Gap between filled and empty levels and maximum atomic spin moment for a set of point defects in crystals that contain silicon

The gap between filled and empty levels and maximum atomic spin moment of 11 point defects in crystals that contain silicon are collected here. Each value is the result of a calculation with LAK in VASP 6.6.1. The structures come from an earlier relaxation with PBEsol.

```
crystal    crystal structure                                                                  defect  gap between filled and empty levels (eV)  max. spin moment of an atom (μB)
SiO2                P4_12_12                                                                   25% B                                     0.000                              0.22
Si3Ge3N8                 P-6                                               O-doped, cell of 28 atoms                                     0.000                              0.11
SiGeN2O                   Cm  Ge vacancy, −2.25% biaxial strain in the (100) plane, cell of 29 atoms                                     1.103                              0.65
Ti2SiGeO8               Immm                                              Ta-doped, cell of 36 atoms                                     0.000                              0.27
ScInSi2O7                 C2                                                                 14.3% N                                     1.756                              0.57
TiSiC2                P6_3mc                                              Sc-doped, cell of 32 atoms                                     0.000                              0.14
Si2CO6                    C2                                                                   25% B                                     0.000                              0.22
Si3GeO8                  P-4                              Si vacancy (site 2 of 2), cell of 23 atoms                                     1.753                              0.76
Tl2SiF6                Fm-3m                                             F vacancy, cell of 35 atoms                                     0.781                              0.14
Si2GeN4                   Pm                                                                 12.5% C                                     0.814                              0.40
Si2SnO6                 C2/c                                            Si vacancy, cell of 35 atoms                                     1.141                              1.11
```

Crystals with a larger gap between filled and empty levels tend to have a larger maximum atomic spin moment as well. The F vacancy in Tl2SiF6 and Ta-doped Ti2SiGeO8 go against this. Although the F vacancy in Tl2SiF6 has the larger gap between filled and empty levels of the two (0.781 eV and 0.000 eV), its maximum atomic spin moment of 0.14 μB is smaller than the 0.27 μB of Ta-doped Ti2SiGeO8.